# Crystals of space group C2/m that contain sulfur and their computed density and formation energy

The table below lists density and formation energy for 10 crystals of space group C2/m that contain sulfur, all calculated with r2SCAN+rVV10 in the unnamed plane-wave code.

\begin{tabular}{lrr}
\hline
crystal & density (g/cm³) & formation energy (eV/atom) \\
\hline
Zr2TaS6 & 4.755 & -1.643 \\
Hf3SnSe2S6 & 5.903 & -1.444 \\
HfSn3Se2S6 & 5.133 & -0.815 \\
TaPt2S6 & 7.026 & -0.676 \\
TaPtSe2S2 & 7.633 & -0.647 \\
Zn6Se5S & 6.257 & -0.571 \\
Ga4Te3S3 & 5.239 & -0.403 \\
Bi4Te3S3 & 6.947 & -0.326 \\
Sb4Te3S3 & 5.474 & -0.176 \\
As4Te3S3 & 5.183 & -0.010 \\
\hline
\end{tabular}

The density runs from 4.755 g/cm³ for Zr2TaS6 up to 7.633 g/cm³ for TaPtSe2S2. In this table, the formation energy and the density show no clear relation to each other. In the series As4Te3S3 5.183 g/cm³, Sb4Te3S3 5.474 g/cm³, Bi4Te3S3 6.947 g/cm³, only one element changes, moving down its group, and the density rises at every step.